For 6 crystals of space group P2_1, volume per atom, lattice parameter b and lattice parameter c were calculated with LDA in GPAW 26.7.0 and are tabulated below. Unlike the other columns, the mean atomic mass follows from the formula alone.

```
crystal,volume per atom (Å³),b (Å),mean atomic mass (u),c (Å)
SiGeO4,13.6,4.89,27.5,6.86
Ru2SiGe,13.3,4.73,75.7,4.74
Sn2PN3,13.2,5.37,51.7,5.54
Al2CoRu,12.5,4.62,53.5,4.66
GaFe2As,11.8,4.55,64.1,4.59
Co2SiGe,11.0,4.45,54.6,4.46
```

Where the lattice parameter b is larger, the lattice parameter c is usually larger too. One case against the tendency is Sn2PN3 versus SiGeO4: lattice parameter b 5.37 Å against 4.89 Å, but lattice parameter c 5.54 Å against 6.86 Å, so the lattice parameter c of Sn2PN3 is smaller.